Formation energy and maximum atomic spin moment of crystals of space group P-6m2 that contain antimony

Here are 9 crystals of space group P-6m2 that contain antimony together with their formation energy and maximum atomic spin moment. These values are calculated, not measured: the method is PBEsol, and the program is GPAW. The mean atomic mass is not a result of the calculations. It follows directly from the chemical formula.

| crystal | formation energy (eV/atom) | max. spin moment of an atom (μB) | mean atomic mass (u) |
|---|---|---|---|
| V2SbTe | -0.097 | 1.4 | 88 |
| Fe2SbTe | -0.037 | 1.2 | 90 |
| Fe2SbSe | -0.028 | 1.2 | 78 |
| Fe4Sb2TeSe | -0.025 | 1.5 | 84 |
| FeSbTe2S2 | -0.023 | 1.4 | 83 |
| LiIn3Fe6Sb3 | 0.016 | 2.0 | 81 |
| InFe2Sb | 0.019 | 2.1 | 87 |
| LiMn6In3Sb3 | 0.041 | 2.2 | 80 |
| Mn2InSb | 0.063 | 2.3 | 87 |

The mean maximum atomic spin moment is 2.1 μB for the 4 crystals that contain indium and 1.3 μB for those that do not. Now compare formation energy with maximum atomic spin moment. On the whole, the crystals with a higher formation energy are also the ones whose maximum atomic spin moment is larger. An exception appears with Fe2SbSe and V2SbTe. Although Fe2SbSe has the higher formation energy (-0.028 eV/atom against -0.097 eV/atom), its maximum atomic spin moment of 1.2 μB is smaller than the 1.4 μB of V2SbTe.